Computed effective electron mass and formation energy for crystals of space group C2/m

We calculated the effective electron mass and formation energy of 10 crystals of space group C2/m with PBEsol, using CP2K, and collect the results here.

```
crystal    electron mass (mₑ)  formation energy (eV/atom)
AlGaO3                  0.304                     −2.4476
BaSn2PbS4               0.255                     −0.8871
MgSiO3                  0.375                     −2.6106
TaSN                    0.932                     −0.9610
LaAlCu2O4               0.520                     −1.9749
Ba2TaBiO6               0.462                     −2.6562
MgAs2O6                 0.410                     −1.3596
SrTl2PbI6               0.312                     −1.1164
Li5ReO6                 1.549                     −2.0972
Sr2BiSbO6               0.438                     −2.0352
```

Of all the crystals listed, BaSn2PbS4 has the highest formation energy (−0.8871 eV/atom) and Ba2TaBiO6 the lowest (−2.6562 eV/atom). Across the table, the formation energy does not follow the effective electron mass in any obvious way. Averaged over the 7 crystals that contain oxygen, the formation energy is −2.1688 eV/atom. For the rest of the table it is −0.9882 eV/atom. One caution: calculations of this type do not show which of these crystals can be made, and some of them exist only on paper.